Computed lattice parameter a, density and formation energy for a set of crystals of space group Fd-3m that contain oxygen

I calculated the lattice parameter a, density and formation energy of 8 crystals of space group Fd-3m that contain oxygen with MACE-MPA-0, using MACE, and the values are collected below. Unlike the other columns, the mean atomic mass follows directly from the formula.

```
crystal,a (Å),mean atomic mass (u),density (g/cm³),formation energy (eV/atom)
SiO2,7.459,20,1.92,-2.9708
CuO2,8.231,32,4.55,-0.2290
CsAlO2,8.218,48,4.59,-2.6513
AgO2,9.180,47,4.80,0.2327
Y2Ti2O7,10.186,35,4.85,-3.4818
RbOs2O6,10.247,62,6.94,-1.3685
AuO2,9.209,76,7.79,0.0872
Sn2Bi2O7,10.711,70,8.30,-1.6600
```

The lattice parameter a ranges from 7.459 Å for SiO2 to 10.711 Å for Sn2Bi2O7. As a tendency, I see a higher density in the crystals whose lattice parameter a is larger.

An exception to this tendency: CuO2 has a lattice parameter a of 8.231 Å, above the 8.218 Å of CsAlO2, but its density (4.55 g/cm³) is lower than that of CsAlO2 (4.59 g/cm³). The series CuO2 8.231 Å, AgO2 9.180 Å, AuO2 9.209 Å changes a single element down its group, and the lattice parameter a rises step by step.